Computed minimum direct gap and electron affinity for a set of single layers

Calculated values (r2SCAN+rVV10, VASP 6.6.1) of the minimum direct gap and electron affinity for 17 single layers follow. Structures had been relaxed with PBEsol before these calculations.

| crystal | minimum direct gap (eV) | electron affinity (eV) |
|---|---|---|
| CdCl2 | 4.8 | 3.560 |
| CdBr2 | 4.0 | 3.534 |
| CdGeCl6 | 3.2 | 4.889 |
| CdI2 | 3.2 | 3.662 |
| BiAsN2F2 | 2.8 | 3.420 |
| GaSe | 2.7 | 3.527 |
| BiSbN2F2 | 2.4 | 4.387 |
| InTe | 2.0 | 3.650 |
| ZrHf2S6 | 1.6 | 5.198 |
| Bi2Se3 | 1.5 | 4.990 |
| BiSbS3 | 1.5 | 5.080 |
| CoPS4 | 1.4 | 4.896 |
| Bi3SbTe6 | 1.3 | 4.268 |
| Bi4Se3S3 | 1.3 | 3.638 |
| BiSbSe3 | 1.3 | 4.875 |
| BiSbTe3 | 1.2 | 4.231 |
| GeTe | 0.8 | 3.456 |

Sorting by minimum direct gap gives no recognisable order in electron affinity. Averaged over the 4 crystals that contain sulfur, the electron affinity is 4.703 eV. For the remaining crystals it is 4.035 eV.